Outward shift of the neighbours and maximum gap near the Fermi level calculated for oxygen vacancies in crystals that contain oxygen

In this example, 14 oxygen vacancies in crystals that contain oxygen are compared. Their outward shift of the neighbours and maximum gap near the Fermi level were calculated with PBEsol, using VASP.

| crystal | crystal structure | defect | mean outward shift of neighbours (Å) | max. gap near the Fermi level (eV) |
|---|---|---|---|---|
| La5YO9 | Cm | O vacancy (site 5 of 9), cell of 29 atoms | 0.06 | 3.04 |
| Li2TaNbO6 | R3 | O vacancy (site 1 of 2), cell of 39 atoms | 0.05 | 3.03 |
| ZrHf2TiO8 | P-42m | O vacancy (4-fold site), cell of 23 atoms | −0.14 | 2.44 |
| HfO2 | P4_2/mnm | O vacancy, cell of 23 atoms | −0.01 | 2.44 |
| LaYTa2O8 | C2 | O vacancy (site 1 of 4), cell of 23 atoms | 0.03 | 2.42 |
| Zn2Al3GaO8 | R-3m | O vacancy (next to 2 Al, 1 Ga and 1 Zn), cell of 27 atoms | −0.09 | 2.26 |
| Si2GeSnO8 | Cmmm | O vacancy (next to 1 Ge, 1 Si and 1 Sn), cell of 23 atoms | −0.10 | 2.18 |
| BaSr2Ti3O9 | P-3m1 | O vacancy (site 1 of 2), cell of 29 atoms | 0.14 | 2.10 |
| ZnCdSiO4 | I2_12_12_1 | O vacancy (site 1 of 2), cell of 27 atoms | −0.08 | 2.09 |
| Mg2ZnO3 | Cc | O vacancy (site 3 of 3), cell of 35 atoms | −0.10 | 1.95 |
| Si2CSO | Cc | O vacancy, cell of 29 atoms | −0.24 | 1.88 |
| MgZn4O5 | R3m | O vacancy (site 3 of 5), cell of 29 atoms | −0.13 | 0.86 |
| W3MoO12 | P4 | O vacancy (site 4 of 6), cell of 31 atoms | 0.51 | 0.82 |
| InGaZnO4 | R3m | O vacancy (next to 1 Ga and 3 In), cell of 27 atoms | −0.01 | 0.38 |

Of all crystals in the table, the O vacancy in La5YO9 has the largest maximum gap near the Fermi level, 3.04 eV, while the O vacancy in InGaZnO4 has the smallest maximum gap near the Fermi level, 0.38 eV. The maximum gap near the Fermi level does not follow the outward shift of the neighbours in any clear way for the crystals listed here. For the 5 crystals that contain zinc, the maximum gap near the Fermi level averages 1.51 eV. The remaining crystals average 2.26 eV.